## Net spin moment per atom and band gap of crystals of space group C2

For 8 crystals of space group C2 we calculated the net spin moment per atom and band gap with r2SCAN, using VASP, and the results are collected in the following table. The geometries were not relaxed in this step, but earlier with PBEsol. The mean atomic mass simply follows from each formula and does not come from the calculations.

| crystal | mean atomic mass (u) | net moment per atom (μB) | band gap (eV) |
|---|---|---|---|
| KCrP2O7 | 24.1 | 0.27 | 2.86 |
| KCrAs2O7 | 32.1 | 0.27 | 2.50 |
| KCrAs2S7 | 42.3 | 0.27 | 1.22 |
| KCrSb2S7 | 50.8 | 0.27 | 1.19 |
| GaFe2AgTe4 | 100.0 | 0.95 | 0.00 |
| FeNi2Pd2Pt | 96.9 | 0.96 | 0.00 |
| Fe6NiPtB8 | 42.2 | 0.51 | 0.00 |
| Ti2FeSeS2 | 49.1 | 0.00 | 0.00 |

The mean band gap is 1.94 eV for the 4 crystals that contain potassium and 0.00 eV for those that do not. The band gap and the mean atomic mass mostly move in opposite directions here. The tendency does not hold everywhere. Compare KCrSb2S7 and Fe6NiPtB8: the band gap is 1.19 eV for KCrSb2S7 and 0.00 eV for Fe6NiPtB8, while the mean atomic mass is 50.8 u for KCrSb2S7 and 42.2 u for Fe6NiPtB8, so the mean atomic mass of KCrSb2S7 is higher.